The table lists 10 films with (100) faces that contain antimony with their electron affinity and ionisation energy, calculated with PBEsol in VASP.

```
crystal          crystal structure    film  electron affinity (eV)  ionisation energy (eV)
AlIn2SbP2(100)                Imm2   8.4 Å                    4.03                   4.953
Al3Ga2Sb5(100)                  C2  14.6 Å                    4.20                   4.574
Al5Sb2P3(100)                I-4m2   4.1 Å                    3.84                   4.970
Sb2PClO(100)                P4/nmm   7.8 Å                    4.27                   4.772
GaIn2Sb3(100)                I-4m2   4.5 Å                    4.05                   4.770
Ga2In3Sb5(100)                  C2  20.1 Å                    4.09                   4.629
GaIn2Sb2As(100)               Imm2   8.8 Å                    3.87                   4.616
Li3SbO4(100)                I4/mmm   6.2 Å                    4.19                   5.712
AlIn2Sb3(100)                I-4m2   9.1 Å                    3.97                   4.654
In5Sb2As3(100)               I-4m2   8.9 Å                    4.02                   4.631
```

Li3SbO4(100) has the highest ionisation energy in the table, 5.712 eV, and Al3Ga2Sb5(100) the lowest, 4.574 eV. Sorting the crystals by electron affinity gives no clear pattern in their ionisation energy.